**Oxygen vacancies in crystals that contain oxygen: gap between filled and empty levels and maximum shift of a host atom**

We calculated the gap between filled and empty levels and maximum shift of a host atom for 9 oxygen vacancies in crystals that contain oxygen, using PBEsol in the unnamed plane-wave code, and collected the results in the table that follows.

| crystal | crystal structure | defect | gap between filled and empty levels (eV) | max. shift of a host atom (Å) |
|---|---|---|---|---|
| Mg5ZnO6 | Cm | O vacancy (site 2 of 6), cell of 35 atoms | 1.382 | 0.08 |
| Mg2ZnO3 | P-3m1 | O vacancy (next to 6 Mg), cell of 23 atoms | 1.072 | 0.01 |
| Mn2FeCuO6 | R3 | O vacancy (3-fold site), cell of 39 atoms | 0.000 | 0.19 |
| Zn2CdO3 | Cmc2_1 | O vacancy (site 2 of 3), cell of 23 atoms | 0.871 | 0.44 |
| Zr2HfTiO8 | C222 | O vacancy (next to 1 Hf and 2 Zr), cell of 35 atoms | 0.245 | 0.09 |
| BaY2O4 | spinel | O vacancy, cell of 27 atoms | 0.803 | 0.10 |
| NaV3O8 | P2_1/m | O vacancy (site 1 of 8), cell of 47 atoms | 0.000 | 0.25 |
| Ga4InCu3O8 | Pmm2 | O vacancy (site 4 of 4), cell of 31 atoms | 0.000 | 0.54 |
| Ba2CoO4 | Pnma | O vacancy (3-fold site), cell of 27 atoms | 0.000 | 1.12 |

If you sort by gap between filled and empty levels, the maximum shifts of a host atom tend to drop as you go, so a larger gap between filled and empty levels mostly goes with a smaller maximum shift of a host atom. The tendency does not hold for every pair. The O vacancy in Zn2CdO3 has the larger gap between filled and empty levels (0.871 eV against 0.000 eV for the O vacancy in Mn2FeCuO6), yet its maximum shift of a host atom of 0.44 Å is larger than that of the O vacancy in Mn2FeCuO6, at 0.19 Å.